All 16 point defects in crystals that contain tellurium in the table were run with rev-vdW-DF2 in VASP, and the columns give defect formation energy and outward shift of the neighbours.

\begin{tabular}{lrrrr}
\hline
crystal & crystal structure & defect & defect formation energy (eV) & mean outward shift of neighbours (Å) \\
\hline
W3MoTe4Se4 & P3m1 & W-on-Te antisite (site 1 of 4), cell of 36 atoms & 4.150 & -0.190 \\
TiMoTe2S2 & P3m1 & Mo-on-Te antisite (next to 3 Mo), cell of 24 atoms & 4.097 & -0.156 \\
Mo2Te3Se & P2\_1/m & Se vacancy, cell of 23 atoms & 3.331 & -0.037 \\
MoTeSe & P3m1 & Se vacancy (site 1 of 4), cell of 35 atoms & 3.152 & 0.213 \\
W2TeSe3 & P3m1 & Se-on-W antisite (next to 3 Se and 3 Te), cell of 24 atoms & 3.114 & 0.195 \\
TiMoTe4 & P-6m2 & Te-on-Ti antisite, cell of 24 atoms & 2.943 & 0.240 \\
WMo3Te8 & Imm2 & Te vacancy (site 3 of 4), cell of 23 atoms & 2.896 & -0.080 \\
ScGe2SbTe5 & P3m1 & Ge-on-Te antisite (next to 3 Sc), cell of 36 atoms & 2.894 & -0.106 \\
W3MoTe8 & P-6m2 & Te vacancy (site 3 of 4), cell of 35 atoms & 2.791 & -0.236 \\
Mo4Te6SeS & Pm & Te vacancy (site 3 of 6), cell of 23 atoms & 2.622 & -0.041 \\
WMo3Te6Se2 & P3m1 & Te vacancy (site 3 of 6), cell of 35 atoms & 2.568 & 0.112 \\
PtMoTe4 & P-6m2 & Pt-on-Te antisite (next to 3 Mo), cell of 24 atoms & 2.311 & -0.086 \\
BiSbTe2Se & R3m & Sb vacancy (site 1 of 2), cell of 29 atoms & 1.928 & -0.065 \\
CrGeTe3 & R-3 & Cr vacancy, cell of 29 atoms & 1.781 & 0.082 \\
W3MoTe4S4 & P3m1 & Te vacancy (site 2 of 4), cell of 35 atoms & 1.702 & -0.193 \\
Ge2SbAsTe5 & P3m1 & Te vacancy (next to 3 Sb), cell of 35 atoms & 1.451 & -0.165 \\
\hline
\end{tabular}

For these crystals, knowing the outward shift of the neighbours tells you little about the defect formation energy.

Each defect is neutral, and the energies assume atoms are exchanged with the pure elements.